# Density of states near the Fermi level and mean nearest-neighbour distance of crystals of space group P4/mmm that contain oxygen

I calculated the density of states near the Fermi level and mean nearest-neighbour distance of 11 crystals of space group P4/mmm that contain oxygen with HSE06, using the unnamed code, and collect the results in the table below. The mean atomic mass is given for reference and comes from the chemical formula, not from any calculation.

```
crystal    DOS within 0.2 eV of the Fermi level (states/eV per atom)  mean atomic mass (u)  mean nearest-neighbour distance (Å)
CaYFe2O5                                                        0.02                    36                                2.091
SrYFe2O5                                                        0.04                    41                                2.105
Sr2Ti2O5                                                        0.15                    39                                2.119
BaNaTi2O6                                                       0.37                    35                                2.120
SrCuO2                                                          0.14                    46                                2.120
BaYFe2O5                                                        0.06                    46                                2.127
KSrNb2O6                                                        0.16                    41                                2.162
BaNaNb2O6                                                       0.16                    44                                2.171
BaNaTa2O6                                                       0.15                    62                                2.173
BaNaZr2O6                                                       0.44                    44                                2.252
Gd4BiSbO4                                                       0.12                   102                                2.513
```

I observe a general tendency for the mean atomic mass to be higher in crystals whose mean nearest-neighbour distance is larger, with some exceptions. The trend breaks down for BaNaTi2O6 relative to SrYFe2O5. Its mean nearest-neighbour distance is larger, at 2.120 Å against 2.105 Å, but its mean atomic mass is lower, at 35 u against 41 u. A further exception is found for KSrNb2O6 and SrCuO2: KSrNb2O6 has the larger mean nearest-neighbour distance (2.162 Å against 2.120 Å), yet its mean atomic mass of 41 u is lower than the 46 u of SrCuO2.